I calculated the maximum instantaneous d-shell moment and Sommerfeld coefficient of 19 crystals that contain sulfur with PBEsol+DMFT, using w2dynamics, and put the results in the table below. Before these calculations, the geometries had already been relaxed with r2SCAN. The DMFT results are for the paramagnetic state at 600 K. The mean atomic mass isn't a calculated result. It follows directly from the formula.

```
crystal,max. instantaneous moment of a d shell (μB),mean atomic mass (u),Sommerfeld coefficient γ (mJ/(K²·mol of atoms))
HfTiS2 (Imm2),1.58,73,0.3
Sr2CuSO2 (Immm),0.50,50,0.3
TiPbS3 (cubic perovskite),1.46,70,0.4
BeCuS2 (P-4m2),0.50,34,1.2
ZnCuS2 (P3m1),0.33,48,1.3
Ti3NiS6 (R-3),1.50,39,1.3
Fe2S3 (R-3c),1.67,42,1.4
VGaS2 (R-3m),1.88,46,1.7
MoS2 (rutile),1.80,53,1.7
Ti2S (P6_3/mmc),1.62,43,1.8
NbS (NiAs type),1.69,62,1.8
NbS (WC type),1.72,62,1.8
TiVS4 (I4_1md),1.87,38,2.0
Ba3CaRu2S9 (P-3m1),1.52,63,2.1
Ti5Se2S2 (C2/m),1.64,51,2.3
Ti5SeS3 (Cm),1.64,46,2.4
TiV3S8 (Immm),1.87,38,2.5
VS (WC type),1.90,42,2.8
NbS (P6_3/mmc),1.77,62,3.0
```

Crystals with a larger Sommerfeld coefficient mostly have a larger maximum instantaneous d-shell moment as well, though not in every case. I'd point to Ti5SeS3 and VGaS2 as one exception. The Sommerfeld coefficient is 2.4 mJ/(K²·mol of atoms) for Ti5SeS3 and 1.7 mJ/(K²·mol of atoms) for VGaS2, while the maximum instantaneous d-shell moment is 1.64 μB for Ti5SeS3 and 1.88 μB for VGaS2, so the maximum instantaneous d-shell moment of Ti5SeS3 is smaller despite its larger Sommerfeld coefficient. I also see this with Ba3CaRu2S9 compared to MoS2. The Sommerfeld coefficient of Ba3CaRu2S9 is larger, 2.1 mJ/(K²·mol of atoms) against 1.7 mJ/(K²·mol of atoms), while its maximum instantaneous d-shell moment is smaller, 1.52 μB against 1.80 μB. Averaged over the 3 crystals that contain copper, the maximum instantaneous d-shell moment is 0.44 μB. For the rest it is 1.70 μB. I get the largest maximum instantaneous d-shell moment for VS, 1.90 μB, and the smallest maximum instantaneous d-shell moment for ZnCuS2, 0.33 μB.